## Mean nearest-neighbour distance, maximum atomic spin moment and formation energy across crystals of space group Pm

For 7 crystals of space group Pm the mean nearest-neighbour distance, maximum atomic spin moment and formation energy were computed with PBEsol, using VASP, and the results are listed below. The mean atomic mass column comes from the chemical formula alone, not from the calculations.

```
crystal       mean nearest-neighbour distance (Å)  mean atomic mass (u)  max. spin moment of an atom (μB)  formation energy (eV/atom)
HfTiNb4Mn2P4                                 2.45                    69                             1.853                     -0.9019
FeCo2Ni5                                     2.44                    58                             2.575                     -0.0159
Fe3Co2Ni3                                    2.44                    58                             2.462                      0.0104
Co2Ru2Si3Ge                                  2.34                    60                             0.481                     -0.5150
Ti3CrCN3                                     2.06                    31                             0.252                     -1.1177
MgZn2CuO4                                    1.95                    35                             0.560                     -1.4976
MgZnCu2O4                                    1.93                    35                             0.181                     -1.2358
```

- Of all the entries, HfTiNb4Mn2P4 comes out with the largest mean nearest-neighbour distance (2.45 Å) and MgZnCu2O4 with the smallest (1.93 Å).
- Crystals with a larger maximum atomic spin moment tend to have a larger mean nearest-neighbour distance as well, though this is a tendency rather than a strict rule.
- FeCo2Ni5 goes against this. Its maximum atomic spin moment is larger than that of HfTiNb4Mn2P4 (2.575 μB against 1.853 μB), yet its mean nearest-neighbour distance is smaller (2.44 Å against 2.45 Å).